## Band gap, mean nearest-neighbour distance and Young's modulus for a set of crystals of space group Pm that contain phosphorus

For 15 crystals of space group Pm that contain phosphorus, the band gap, mean nearest-neighbour distance and Young's modulus given here were calculated with PBEsol, using the unnamed plane-wave code.

<table>
<tr><th>crystal</th><th>band gap (eV)</th><th>mean nearest-neighbour distance (Å)</th><th>Young's modulus (GPa)</th></tr>
<tr><td>Al4As3P</td><td>1.560</td><td>2.414</td><td>101.33</td></tr>
<tr><td>Al2Ga4As3P3</td><td>1.174</td><td>2.380</td><td>115.03</td></tr>
<tr><td>Al2Ga3In2BP8</td><td>0.679</td><td>2.289</td><td>118.87</td></tr>
<tr><td>GaIn3P4</td><td>0.633</td><td>2.452</td><td>90.66</td></tr>
<tr><td>AlGa2BP4</td><td>0.587</td><td>2.169</td><td>148.47</td></tr>
<tr><td>Al6Sb3As2P</td><td>0.527</td><td>2.485</td><td>86.25</td></tr>
<tr><td>Al2Ga4SbP5</td><td>0.520</td><td>2.376</td><td>113.31</td></tr>
<tr><td>GaInAsP</td><td>0.344</td><td>2.462</td><td>92.15</td></tr>
<tr><td>Al4Ga2Sb3AsP2</td><td>0.324</td><td>2.474</td><td>90.24</td></tr>
<tr><td>GaIn3AsP3</td><td>0.228</td><td>2.468</td><td>86.92</td></tr>
<tr><td>AlGa5As3PN2</td><td>0.000</td><td>2.166</td><td>119.61</td></tr>
<tr><td>AlGa5As3P2N</td><td>0.000</td><td>2.253</td><td>115.64</td></tr>
<tr><td>GaIn3As2P2</td><td>0.000</td><td>2.488</td><td>79.87</td></tr>
<tr><td>In2AsP</td><td>0.000</td><td>2.574</td><td>74.33</td></tr>
<tr><td>SbP3</td><td>0.000</td><td>2.362</td><td>69.55</td></tr>
</table>

As a rule, though with some exceptions, the crystals with the larger mean nearest-neighbour distances have the lower Young's moduli. GaInAsP goes against this trend. Its mean nearest-neighbour distance is larger than that of SbP3, 2.462 Å against 2.362 Å. Yet its Young's modulus is higher, 92.15 GPa against 69.55 GPa. Al2Ga4SbP5 and SbP3 have nearly the same mean nearest-neighbour distance, 2.376 Å and 2.362 Å, but clearly different Young's moduli, 113.31 GPa and 69.55 GPa. Among the 9 crystals that contain aluminium, the Young's modulus averages 112.08 GPa, while the others average 82.25 GPa. Of all entries, SbP3 has the lowest Young's modulus at 69.55 GPa, and AlGa2BP4 the highest at 148.47 GPa.